Values of volume per atom and minimum direct gap for 14 crystals that contain hafnium are given below. They were calculated with the unnamed code at the r2SCAN+D3(BJ)-ATM level. The mean atomic mass needs no calculation. It is fixed by the formula.

| crystal | structure | mean atomic mass (u) | volume per atom (Å³) | minimum direct gap (eV) |
|---|---|---|---|---|
| HfO2 | P4_2/nmc | 70.16 | 11.03 | 5.3 |
| HfTiS4 | P-3m1 | 59.10 | 20.97 | 0.7 |
| ZrHf2Se6 | P-31m | 102.45 | 25.56 | 1.6 |
| ZrHf2Se6 | R-3 | 102.45 | 25.55 | 1.4 |
| Sr2CaHf3O9 | P4/mmm | 59.65 | 13.77 | 4.6 |
| HfO2 | rutile | 70.16 | 12.51 | 4.5 |
| HfSiO4 | F-43m | 45.10 | 22.89 | 5.4 |
| HfSiO4 | P-6m2 | 45.10 | 22.86 | 5.3 |
| HfSeS | P3m1 | 96.51 | 23.99 | 1.9 |
| HfSiO4 | I4_1/amd | 45.10 | 10.73 | 6.4 |
| KLaHf2O6 | P4/mmm | 63.10 | 13.76 | 4.2 |
| HfSn2Se3S3 | P3m1 | 83.22 | 24.59 | 1.6 |
| HfS2 | CdI2 type | 80.87 | 22.55 | 2.2 |
| HfTiO4 | Cmmm | 48.39 | 11.42 | 2.7 |

Of all crystals listed, HfSiO4 (I4_1/amd) has the largest minimum direct gap (6.4 eV) and HfTiS4 the smallest (0.7 eV). A higher mean atomic mass tends to go with a smaller minimum direct gap. This is a tendency, not a strict rule.

An exception: HfS2 has a higher mean atomic mass than HfTiS4 (80.87 u against 59.10 u), yet its minimum direct gap of 2.2 eV is larger than the 0.7 eV of HfTiS4. With 59.10 u and 59.65 u, the mean atomic masses of HfTiS4 and Sr2CaHf3O9 nearly match. Their minimum direct gaps, 0.7 eV and 4.6 eV, do not.